Calculated band gap, ionisation energy and surface energy of films that contain tantalum

Each row holds one of 7 films that contain tantalum, together with its band gap, ionisation energy and surface energy. The values come from PBEsol calculations run in VASP.

| crystal | crystal structure | film | band gap (eV) | ionisation energy (eV) | surface energy (J/m²) |
|---|---|---|---|---|---|
| ScTaO4(100) | Cmmm | 10.0 Å | 0.23 | 6.33 | 2.2 |
| TaGaO4(010) | P2/c | 11.2 Å | 3.14 | 7.55 | 1.4 |
| Ba2TaBiO6(010) | C2/m | 12.1 Å | 2.45 | 5.18 | 0.7 |
| Li2TaNbO6(11-20) | R-3 | 7.7 Å | 2.76 | 6.96 | 1.2 |
| TaNbO5(100) | Pmn2_1 | 7.7 Å | 2.44 | 6.52 | 0.7 |
| TaAgO3(11-20) | R-3c | 11.0 Å | 1.86 | 5.68 | 0.9 |
| TaAlO4(100) | C2/m | 5.8 Å | 4.36 | 7.68 | 0.7 |

A higher ionisation energy usually goes with a larger band gap in this table, with some exceptions. Against this tendency, ScTaO4(100) has a higher ionisation energy than Ba2TaBiO6(010) (6.33 eV against 5.18 eV) but a smaller band gap (0.23 eV against 2.45 eV). The largest band gap in the table belongs to TaAlO4(100), at 4.36 eV, and the smallest to ScTaO4(100), at 0.23 eV.